# Table of volume per atom and formation energy for crystals that contain tin

Below are 6 crystals that contain tin. The volume per atom and formation energy in the table come from LDA calculations run in GPAW 26.7.0.

| crystal | structure | volume per atom (Å³) | formation energy (eV/atom) |
|---|---|---|---|
| SiSn | rock salt | 21.2 | 0.27 |
| Cu3Sn | Pmmn | 13.4 | -0.02 |
| Pd4Ge2SnPb | Cc | 17.3 | -0.47 |
| MgAuSn | half-Heusler | 21.4 | -0.53 |
| SnO2 | Fd-3m | 27.7 | -1.44 |
| SnO2 | P6_222 | 21.8 | -1.48 |

The extremes of the volume per atom are SnO2 (Fd-3m) at 27.7 Å³ and Cu3Sn at 13.4 Å³. There is a tendency for the volume per atom to be smaller where the formation energy is higher. SiSn has a higher formation energy than Cu3Sn (0.27 eV/atom vs. -0.02 eV/atom), yet the volume per atom of SiSn is larger: 21.2 Å³ vs. 13.4 Å³. Measured volumes are usually slightly larger than those from LDA, so the calculated densities are slightly too high.